For this report, the formation energy, volume per atom and density of 16 crystals that contain bismuth were calculated with PBEsol using VASP, and the results are collected in the following table. The mean atomic mass in the table is not a result of the calculations, since it follows directly from the chemical formula.

```
crystal	mean atomic mass (u)	formation energy (eV/atom)	volume per atom (Å³)	density (g/cm³)
TiBiO3 (cubic perovskite)	61.0	-2.10	12.07	8.391
NiBiO3 (cubic perovskite)	63.1	-0.97	10.70	9.802
Cu4BiAs3S4 (Pm)	68.0	-0.16	20.00	5.646
Ba3Bi2O6 (I4/mmm)	84.2	-2.07	19.19	7.284
Cu3BiP (Pmm2)	86.1	0.13	17.53	8.159
KNaBi8I2O12 (Immm)	90.8	-1.12	25.04	6.023
LiBiSe2 (P4mm)	93.5	-0.66	24.32	6.383
AlBiSe3 (R-3c)	94.6	-0.41	23.10	6.800
Li3LaBi2 (P-3m1)	96.3	-0.77	23.64	6.763
InAu2BiO4 (P-3m1)	97.7	-0.84	16.30	9.954
In2BiSbSe2S2 (P2_1/m)	97.8	-0.34	25.41	6.392
In5BiSb3P (R3m)	117.9	-0.03	33.31	5.879
In5BiSb4 (Cm)	127.0	-0.04	35.35	5.967
Cs5Sr2Bi3 (I4/mmm)	146.7	-0.55	49.13	4.957
BaSrHf2Pt4Bi4 (R3m)	183.2	-0.72	26.07	11.669
PbBi (P2_1/m)	208.1	0.02	31.20	11.074
```

Of all the crystals in the table, Cs5Sr2Bi3 has the largest volume per atom at 49.13 Å³, while NiBiO3 has the smallest volume per atom at 10.70 Å³. In most cases, the crystals with a larger volume per atom are also the ones whose mean atomic mass is higher, so the two properties tend to rise together. Not all crystals fit this pattern, as the case of KNaBi8I2O12 and InAu2BiO4 shows: the volume per atom of KNaBi8I2O12 is larger (25.04 Å³ against 16.30 Å³), while its mean atomic mass is lower (90.8 u against 97.7 u). Among the 5 crystals that contain oxygen, the volume per atom averages 16.66 Å³, whereas the other crystals average 28.10 Å³.